On the longitudinal speed of sound, transverse speed of sound and Young's modulus of crystals that contain indium

The table that follows gives calculated values of longitudinal speed of sound, transverse speed of sound and Young's modulus for 19 crystals that contain indium. All calculations were run in the unnamed plane-wave code with PBE.

| crystal | longitudinal speed of sound (km/s) | transverse speed of sound (km/s) | Young's modulus (GPa) |
|---|---|---|---|
| Sc5InN6 (P2/m) | 8.6 | 5.2 | 328 |
| AlInO3 (cubic perovskite) | 6.8 | 3.6 | 210 |
| AlGaIn2O6 (Pm) | 6.8 | 3.6 | 203 |
| AlInP2 (Cm) | 5.8 | 3.3 | 98 |
| GaInO3 (R32) | 6.3 | 3.2 | 182 |
| AlGaIn2P4 (Cm) | 5.5 | 3.1 | 98 |
| In2O3 (R-3c) | 5.7 | 2.9 | 157 |
| AlGa2In3As3P3 (P31m) | 4.7 | 2.7 | 82 |
| In2O3 (Fdd2) | 5.0 | 2.6 | 127 |
| GaIn3As2P2 (R3m) | 4.5 | 2.5 | 78 |
| In6SbAs3P2 (Cm) | 4.0 | 2.2 | 64 |
| Ga3InSb4 (Amm2) | 3.8 | 2.2 | 62 |
| AlIn3Sb4 (Cm) | 3.6 | 2.0 | 53 |
| AlInBiAs (R3m) | 3.6 | 2.0 | 58 |
| In2CuAgSe4 (I-4) | 3.6 | 1.8 | 47 |
| In8TeSeS6 (Cm) | 2.6 | 1.7 | 31 |
| V2In4O7 (P-3m1) | 3.1 | 1.4 | 25 |
| Y2InTl5 (I4/mmm) | 2.6 | 1.2 | 42 |
| KIn2AgSe4 (I-4) | 2.8 | 1.1 | 15 |

Crystals with a higher longitudinal speed of sound tend to have a higher transverse speed of sound as well. The tendency is not without exceptions. Thus KIn2AgSe4 has a higher longitudinal speed of sound than In8TeSeS6 (2.8 km/s against 2.6 km/s), yet its transverse speed of sound is lower: 1.1 km/s compared with 1.7 km/s. The 3 crystals that contain selenium have a mean longitudinal speed of sound of 3.0 km/s, compared with 5.0 km/s for the rest.